**Results for crystals that contain tungsten: effective hole mass and band gap**

This table holds calculated values of the effective hole mass and band gap for 6 crystals that contain tungsten, obtained with SCAN in VASP. We use crystal structures that were relaxed beforehand with r2SCAN+rVV10. We take the mean atomic mass directly from the formula rather than from the calculations.

```
crystal            mean atomic mass (u)  hole mass (mₑ)  band gap (eV)
WMoTe4 (P-6m2)                    131.7           0.499          0.888
W3Te4Se2 (P3m1)                   135.5           0.602          0.350
WMoS4 (P-6m2)                      68.0           0.717          1.016
WMoSe4 (P-6m2)                     99.3           0.908          1.067
W2Mo2Te5Se2S (Cm)                 115.6           1.478          0.856
WMo3Te5S3 (Cm)                    100.5           2.340          0.626
```

The band gap ranges from 0.350 eV for W3Te4Se2 to 1.067 eV for WMoSe4. On the whole, the mean atomic mass falls as the band gap rises, with some exceptions. Compared with WMo3Te5S3, WMoTe4 has a larger band gap, 0.888 eV against 0.626 eV, but a mean atomic mass that is higher, 131.7 u against 100.5 u. The series WMoS4 1.016 eV, WMoSe4 1.067 eV, WMoTe4 0.888 eV replaces one element by the next one down its group, but the band gap does not change in one direction throughout.